# Crystals that contain germanium and their elastic constant C44, elastic constant C11, effective electron mass and refractive index

This table gives elastic constant C44, elastic constant C11, effective electron mass and refractive index for 6 crystals that contain germanium. The values are not measured. They were calculated with PBEsol, using VASP 6.6.1.

```
crystal	structure	C44 (GPa)	C11 (GPa)	electron mass (mₑ)	long-wavelength refractive index
Ge3N4	P6_3/m	65.63	297.0	0.2	2.3
MgZnGe2O6	R3	56.61	355.2	0.3	2.0
MgGeN2	R-3m	131.40	456.5	0.4	2.5
NaLiGeTeO6	R3	16.19	231.5	0.5	1.8
GeSe2	I-42d	21.13	34.9	0.5	2.9
CsGeF3	R3c	4.15	18.0	1.1	1.6
```

CsGeF3 has the largest effective electron mass, 1.1 mₑ. Ge3N4 has the smallest, 0.2 mₑ. As a rule of thumb for this table, the larger the effective electron mass, the lower the elastic constant C44. Not every pair of crystals follows it. Compare MgGeN2 and Ge3N4. MgGeN2 has the larger effective electron mass, 0.4 mₑ against 0.2 mₑ. Its elastic constant C44, however, is higher: 131.40 GPa against 65.63 GPa.